Lattice parameter a and formation energy calculated for crystals of space group P3m1 that contain sulfur

Using CP2K 2026.2 with rev-vdW-DF2, we calculated the lattice parameter a and formation energy of 17 crystals of space group P3m1 that contain sulfur. The table summarizes the values. The mean atomic mass column follows from the chemical formula and does not depend on the calculations.

| crystal | a (Å) | formation energy (eV/atom) | mean atomic mass (u) |
|---|---|---|---|
| Cd6Te3Se2S | 4.491 | −0.4818 | 103.94 |
| ZrSiSnS6 | 4.473 | −0.5619 | 47.82 |
| SnTeS | 3.967 | −0.1799 | 92.79 |
| ZrPtSe3S | 3.736 | −0.9611 | 92.55 |
| Hf3TeSe3S2 | 3.723 | −1.4457 | 107.12 |
| HfTaSnS6 | 3.569 | −1.1316 | 74.50 |
| TaSnSe2S2 | 3.544 | −0.5301 | 86.95 |
| TiMoTe2S2 | 3.459 | −0.8018 | 77.19 |
| ZrWSe2S2 | 3.426 | −0.9958 | 82.85 |
| Mo4Te5S3 | 3.421 | −0.4539 | 93.17 |
| NbReSe3S | 3.393 | −0.5552 | 91.35 |
| NbWSe3S | 3.350 | −0.7802 | 90.95 |
| Re4Te5S3 | 3.339 | 0.0715 | 123.25 |
| ReWTeS3 | 3.325 | −0.4066 | 98.97 |
| Mo2Se3S | 3.280 | −0.7500 | 76.81 |
| W3MoSe6S2 | 3.278 | −0.6858 | 98.78 |
| ReMo3Se2S6 | 3.190 | −0.8323 | 68.70 |

The lattice parameter a ranges from 3.190 Å for ReMo3Se2S6 to 4.491 Å for Cd6Te3Se2S. In this table, the lattice parameter a and the formation energy show no clear relation to each other. Two crystals with nearly equal lattice parameter a are NbWSe3S (3.350 Å) and Re4Te5S3 (3.339 Å). Their formation energy still differs clearly: −0.7802 eV/atom for NbWSe3S, 0.0715 eV/atom for Re4Te5S3. Of the crystals in the table, 4 contain tin. Their mean lattice parameter a is 3.888 Å, while the remaining crystals average 3.493 Å.